Computed values for crystals of space group R-3m: volume per atom and minimum direct gap

The table below covers 8 crystals of space group R-3m. For each one it gives the volume per atom and minimum direct gap as I computed them with SCAN+rVV10 in VASP.

```
crystal	volume per atom (Å³)	minimum direct gap (eV)
AlAgO2	10.9	3.21
NaYO2	13.5	5.20
YCuO2	15.2	2.96
YAgO2	16.3	3.41
LaCuO2	17.8	2.81
AlAgS2	19.2	2.60
AlAgSe2	22.7	1.73
HfSe2	25.7	1.70
```

As a rough trend, the entries with a larger minimum direct gap have a smaller volume per atom. It doesn't hold for every pair. For NaYO2 I get a minimum direct gap of 5.20 eV and a volume per atom of 13.5 Å³, for AlAgO2 a minimum direct gap of 3.21 eV and a volume per atom of 10.9 Å³, so NaYO2 has the larger minimum direct gap but its volume per atom is larger.

If you follow one element down its group, AlAgO2 3.21 eV, AlAgS2 2.60 eV, AlAgSe2 1.73 eV, the minimum direct gap goes down at each step. The mean minimum direct gap is 3.52 eV among the 5 crystals that contain oxygen, against 2.01 eV among those that don't.